Calculations with BEEF-vdW, performed in VASP, provide the effective electron mass and volume per atom of the 17 crystals of four elements shown below.

```
crystal              electron mass (mₑ)  volume per atom (Å³)
TiZn2GeO6 (R3)                      1.5                  10.4
Mg2NbAlO6 (Fm-3m)                   0.3                  11.1
ScAl2Ag3O6 (C2/m)                   0.5                  12.4
ZnCdC2N4 (P-3m1)                    0.7                  12.6
Ca2ScTaO6 (Fm-3m)                   0.6                  13.3
ScTaSn2O6 (Fm-3m)                   0.3                  13.8
Y2TaN3O (Immm)                      0.2                  13.8
ScTaPb2O6 (Fm-3m)                   0.3                  13.9
Y2CuAgO4 (P-3m1)                    1.1                  16.5
Ti4Pd3PtGe4 (P-43m)                 1.1                  17.9
Al2CuPSe2 (I-4m2)                   0.2                  22.0
Al2CuAsSe2 (I-4m2)                  0.1                  23.0
MgAg2SiSe4 (I-42m)                  0.1                  26.5
AgHgSCl (Pmma)                      0.4                  28.0
MgZnTeSe (Cc)                       0.1                  28.9
TiAlAgTe4 (I-4)                     0.8                  34.3
ZrAlAgTe4 (I-4)                     0.7                  36.3
```

Knowing the volume per atom of a crystal in this table gives little indication of its effective electron mass. Of the crystals listed, ZrAlAgTe4 has the largest volume per atom, at 36.3 Å³, and TiZn2GeO6 has the smallest, at 10.4 Å³.